## Table of computed density and volume per atom for crystals that contain tungsten

Below we give the density and volume per atom for 10 crystals that contain tungsten, as calculated with PET-OMAD-S+D3(BJ) in UPET. The mean atomic mass column reflects the composition only and is not a result of the calculations.

| crystal | structure | density (g/cm³) | volume per atom (Å³) | mean atomic mass (u) |
|---|---|---|---|---|
| W4Te3Se5 | Cm | 10.26 | 20.398 | 126.08 |
| WTeS | P-3m1 | 9.69 | 19.622 | 114.50 |
| WMoTe2S2 | Cm | 8.59 | 19.293 | 99.85 |
| WMoSe4 | P-3m1 | 8.79 | 18.750 | 99.28 |
| WMoSe3S | P3m1 | 8.39 | 18.112 | 91.46 |
| WMo2Se4S2 | Cm | 7.79 | 17.894 | 83.97 |
| W2Mo2Se5S3 | P3m1 | 8.15 | 17.833 | 87.55 |
| WMo3Se2S6 | P3m1 | 6.74 | 16.888 | 68.50 |
| WMoS4 | Pm | 6.92 | 16.318 | 68.01 |
| WMo2S6 | P3m1 | 6.44 | 16.265 | 63.12 |

W4Te3Se5 has the largest volume per atom in the table (20.398 Å³), and WMo2S6 has the smallest volume per atom (16.265 Å³). The volume per atom and the mean atomic mass follow a common trend: where the volume per atom is larger, the mean atomic mass is usually higher too. Compared with W2Mo2Se5S3, WMo2Se4S2 has a larger volume per atom (17.894 Å³ against 17.833 Å³), yet a lower mean atomic mass (83.97 u against 87.55 u), contrary to the trend. For the 3 entries that contain tellurium, the average volume per atom comes to 19.771 Å³, while the remaining entries average 17.437 Å³.